## Calculated transverse speed of sound, band gap, Young's modulus and elastic constant C11 of crystals that contain strontium

Here are 6 crystals that contain strontium, each with its transverse speed of sound, band gap, Young's modulus and elastic constant C11 as calculated using PBEsol in Quantum ESPRESSO.

| crystal | transverse speed of sound (km/s) | band gap (eV) | Young's modulus (GPa) | C11 (GPa) |
|---|---|---|---|---|
| Sr2HgN2 (I4/mmm) | 2.4 | 0.215 | 97.89 | 118 |
| SrAg2Ge2 (I4/mmm) | 2.3 | 0.000 | 94.43 | 128 |
| Sr2HN (R-3m) | 2.8 | 1.757 | 76.45 | 108 |
| SrCa2Te3 (P-3m1) | 2.3 | 1.360 | 60.04 | 69 |
| Sr3BiAs (Pm-3m) | 2.1 | 0.000 | 50.94 | 84 |
| SrTl (CsCl type) | 1.5 | 0.000 | 44.76 | 43 |

The band gap and the transverse speed of sound move together for most of these crystals, a larger band gap generally coming with a higher transverse speed of sound. The comparison of SrCa2Te3 with Sr2HgN2 goes against the trend. With 1.360 eV to 0.215 eV, SrCa2Te3 has the larger band gap, but with 2.3 km/s to 2.4 km/s, its transverse speed of sound is the lower of the two.